### Calculated elastic constant C44, maximum zone-centre phonon frequency without LO shift and elastic constant C13 for a set of crystals of three elements

The elastic constant C44, maximum zone-centre phonon frequency without LO shift and elastic constant C13 shown below for 7 crystals of three elements were calculated with MACE-MPA-0, with every run done in MACE 0.3.16.

<table>
<tr><th>crystal</th><th>structure</th><th>C44 (GPa)</th><th>max. phonon at Γ, no LO shift (cm⁻¹)</th><th>C13 (GPa)</th></tr>
<tr><td>MgHgTe2</td><td>P3m1</td><td>11.05</td><td>224.49</td><td>20</td></tr>
<tr><td>Al2SbAs</td><td>R3m</td><td>24.63</td><td>331.51</td><td>37</td></tr>
<tr><td>In4CuAu</td><td>I422</td><td>9.11</td><td>163.42</td><td>49</td></tr>
<tr><td>CdCu5O6</td><td>P3m1</td><td>12.12</td><td>487.68</td><td>94</td></tr>
<tr><td>MgCo4O5</td><td>R3m</td><td>38.64</td><td>501.01</td><td>96</td></tr>
<tr><td>CrMoC2</td><td>P-3m1</td><td>205.11</td><td>654.27</td><td>267</td></tr>
<tr><td>CrMo2N3</td><td>R-3</td><td>193.58</td><td>626.42</td><td>278</td></tr>
</table>

Sorting the table by elastic constant C44 shows the maximum zone-centre phonon frequency without LO shift mostly increasing along with it. The rule does not hold for every pair. Although Al2SbAs has the higher elastic constant C44 (24.63 GPa, compared with 12.12 GPa for CdCu5O6), its maximum zone-centre phonon frequency without LO shift of 331.51 cm⁻¹ is lower than the 487.68 cm⁻¹ of CdCu5O6. The highest elastic constant C44 in the table, 205.11 GPa, is found for CrMoC2. At the other end, In4CuAu has the lowest elastic constant C44, 9.11 GPa.